Below are density, volume per atom and band gap of 7 crystals that contain lithium. They come from PBEsol calculations run in Quantum ESPRESSO. The mean atomic mass column is derived from the formula alone.

| crystal | density (g/cm³) | mean atomic mass (u) | volume per atom (Å³) | band gap (eV) |
|---|---|---|---|---|
| NaLiS2 (P-6m2) | 2.05 | 23.5 | 19.0 | 1.075 |
| LiNiO2 (I4_1/amd) | 4.90 | 24.4 | 8.3 | 0.000 |
| KLiNb2O6 (R3) | 4.40 | 32.8 | 12.4 | 2.742 |
| LiLaF4 (P-6m2) | 5.08 | 37.0 | 12.1 | 5.349 |
| CsLiNb2S6 (R32) | 4.06 | 51.8 | 21.2 | 0.000 |
| NaLi2Hg (Heusler) | 4.97 | 59.4 | 19.8 | 0.000 |
| LiAu2N (P4/mmm) | 9.99 | 103.7 | 17.2 | 0.000 |

As a tendency, a higher density goes with a higher mean atomic mass. The tendency does not hold for LiNiO2 and CsLiNb2S6. LiNiO2 has a higher density (4.90 g/cm³ vs. 4.06 g/cm³). Its mean atomic mass is nonetheless lower (24.4 u vs. 51.8 u). Despite its heavier atoms, CsLiNb2S6 has the lower density. Its volume per atom is 21.2 Å³, while that of LiNiO2 is 8.3 Å³. The extra volume outweighs the extra mass. Of all entries, LiAu2N has the highest density (9.99 g/cm³). NaLiS2 has the lowest (2.05 g/cm³). LiNiO2 and NaLi2Hg have nearly the same density, 4.90 g/cm³ and 4.97 g/cm³. Their mean atomic mass differs clearly: 24.4 u against 59.4 u.